Results table: density of states near the Fermi level, density and volume per atom of crystals that contain cadmium

The table below lists the density of states near the Fermi level, density and volume per atom of 7 crystals that contain cadmium, calculated with revTPSS in VASP 6.6.1.

| crystal | DOS within 0.2 eV of the Fermi level (states/eV per atom) | density (g/cm³) | volume per atom (Å³) |
|---|---|---|---|
| CdCu3O4 (Pm) | 0.7 | 6.312 | 12.069 |
| CdBi2 (P6/mmm) | 0.6 | 10.124 | 28.998 |
| CaCdSn2 (P4/mmm) | 0.4 | 6.518 | 24.835 |
| CdTe (rock salt) | 0.4 | 7.227 | 27.572 |
| Cd3Te2Se (P-3m1) | 0.3 | 7.146 | 26.001 |
| Cd2Ge (antifluorite) | 0.2 | 7.439 | 22.132 |
| MgCdB2C2 (Pmm2) | 0.2 | 4.461 | 11.313 |

The highest density in the table belongs to CdBi2 (10.124 g/cm³), the lowest to MgCdB2C2 (4.461 g/cm³). Volume per atom and density tend to rise together here, with some exceptions. Compare Cd3Te2Se with Cd2Ge. The volume per atom of Cd3Te2Se is larger (26.001 Å³ against 22.132 Å³), yet its density (7.146 g/cm³) is lower than that of Cd2Ge (7.439 g/cm³). Dividing the mean atomic mass (in u) by the volume per atom (in Å³) and multiplying by 1.6605 yields the density in g/cm³.